The table below lists the substitution energy, distance to the site's neighbours and change in volume per atom of 15 point defects in crystals that contain lead. All values were calculated with MACE-MPA-0 in MACE.

```
crystal	crystal structure	defect	substitution energy (eV)	mean distance to neighbours (Å)	change in volume (%)
PbO2	rutile	Se-doped, cell of 24 atoms	2.3	2.6951	5.7
LaAgPb5	P4/mmm	Zr-doped, cell of 28 atoms	2.2	3.4419	-1.5
Zr4AlPb	P-6m2	Hf-doped, cell of 36 atoms	0.4	3.1131	-0.2
Ag5Pb2O6	P-31m	Cl-doped, cell of 26 atoms	0.6	2.7936	6.7
Mg6SnPbO2	Fm-3m	B-doped, cell of 30 atoms	6.9	2.2831	4.3
La2PbS4	I-42d	Sb-doped, cell of 28 atoms	1.5	3.0928	0.9
PbF2	fluorite	Si-doped, cell of 24 atoms	1.0	2.7529	8.1
Zr5Pb3	P6_3/mcm	Mg-doped, cell of 32 atoms	1.1	3.1273	-0.6
PbTiO3	Pmm2	P-doped, +0.75% biaxial strain in the (100) plane, cell of 30 atoms	5.8	2.5238	7.7
CaPbS2	R-3m	Bi-doped, cell of 28 atoms	4.1	2.8735	0.9
Nb3Pb	Pm-3n	Ga-doped, cell of 32 atoms	-1.3	2.8876	-1.2
PbTe	rock salt	Pd-doped, cell of 32 atoms	1.3	2.9448	-2.3
SrYPb6	Fm-3m	Ga-doped, cell of 32 atoms	0.1	3.4226	-0.9
Ni3Pb2S2	R-3m	Ga-doped, cell of 28 atoms	1.4	2.4317	2.1
Hf3Pb3N8	Imm2	C-doped, cell of 28 atoms	2.9	2.2847	0.5
```

I found that a larger distance to the site's neighbours usually went together with a smaller change in volume per atom. Cl-doped Ag5Pb2O6 and C-doped Hf3Pb3N8 went against this. With 2.7936 Å, Cl-doped Ag5Pb2O6 had a larger distance to the site's neighbours than C-doped Hf3Pb3N8, which had 2.2847 Å. Even so, the change in volume per atom of Cl-doped Ag5Pb2O6, 6.7 %, was larger than that of C-doped Hf3Pb3N8, 0.5 %. Another exception was Si-doped PbF2 compared with B-doped Mg6SnPbO2. With 2.7529 Å, Si-doped PbF2 had the larger distance to the site's neighbours (against 2.2831 Å for B-doped Mg6SnPbO2), yet we obtained a larger change in volume per atom for Si-doped PbF2, 8.1 % against 4.3 %. Zr-doped LaAgPb5 came out with the largest distance to the site's neighbours, 3.4419 Å, and B-doped Mg6SnPbO2 with the smallest distance to the site's neighbours, 2.2831 Å. The defects had no charge, and the energies assumed that atoms were exchanged with the pure elements.